## Data: band gap, electron affinity and ionisation energy of films with (001) faces that contain oxygen

The following 10 films with (001) faces that contain oxygen are listed with their band gap, electron affinity and ionisation energy, as calculated in VASP with r2SCAN. Before these calculations, all structures had been relaxed with PBE.

| crystal | crystal structure | film | band gap (eV) | electron affinity (eV) | ionisation energy (eV) |
|---|---|---|---|---|---|
| CdO(001) | rock salt | 11.9 Å | 0.15 | 4.917 | 5.067 |
| VO2(001) | rutile | 4.3 Å | 0.22 | 5.131 | 5.349 |
| SnO2(001) | rutile | 6.5 Å | 1.14 | 6.093 | 7.231 |
| MgTi2O5(001) | Cmcm | 15.2 Å | 2.56 | 3.857 | 6.412 |
| MgGeO3(001) | C2/c | 10.3 Å | 2.60 | 4.374 | 6.971 |
| SrO(001) | rock salt | 7.8 Å | 2.82 | 0.919 | 3.743 |
| Si5S2O8(001) | – | 9 Å, S at the surface | 3.33 | 4.056 | 7.385 |
| ScNbO4(001) | I4_1/a | 8.0 Å | 3.64 | 4.268 | 7.912 |
| LaNbO4(001) | I4_1/a | 14.7 Å | 4.32 | 2.884 | 7.207 |
| SiGeO4(001) | P2_1/c | 4.7 Å | 4.76 | 3.769 | 8.526 |

Band gap: maximum 4.76 eV (SiGeO4(001)), minimum 0.15 eV (CdO(001)). Electron affinity and band gap tend to move in opposite directions: where electron affinity is larger, band gap is mostly smaller.

Against the tendency: electron affinity 6.093 eV for SnO2(001) and 4.917 eV for CdO(001), band gap 1.14 eV and 0.15 eV. The band gap of SnO2(001) is thus larger despite its larger electron affinity. Compared with MgTi2O5(001), ScNbO4(001) too has the larger electron affinity (4.268 eV against 3.857 eV) but a band gap that is larger (3.64 eV against 2.56 eV).